For 14 crystals that contain nickel I computed mean nearest-neighbour distance and density of states near the Fermi level at the LDA level in GPAW 26.7.0. The table gives the values.

| crystal | structure | mean nearest-neighbour distance (Å) | DOS within 0.2 eV of the Fermi level (states/eV per atom) |
|---|---|---|---|
| NiMo2 | fluorite | 2.44 | 1.2 |
| ZrNi4Sn | F-43m | 2.53 | 0.9 |
| Co2NiGe2 | P3m1 | 2.31 | 0.8 |
| LuNi2Sn | Heusler | 2.70 | 0.6 |
| CaNi2Ge2 | I4/mmm | 2.47 | 0.6 |
| CoNiSi2 | P4/mmm | 2.38 | 0.5 |
| Al4CoNi2Ag | P4/mmm | 2.48 | 0.5 |
| NiGe | CsCl type | 2.51 | 0.5 |
| GaNi | CsCl type | 2.47 | 0.4 |
| NiCuSn | I4/mmm | 2.49 | 0.4 |
| GaNi3N | Pm-3m | 2.00 | 0.4 |
| MnNiSb | half-Heusler | 2.49 | 0.3 |
| AlNi2Cu | P4/mmm | 2.45 | 0.2 |
| Al2NiAg | Heusler | 2.59 | 0.2 |

The largest mean nearest-neighbour distance in the table belongs to LuNi2Sn (2.70 Å), the smallest to GaNi3N (2.00 Å). Comparing the density of states near the Fermi level with the mean nearest-neighbour distance, I find no consistent pattern.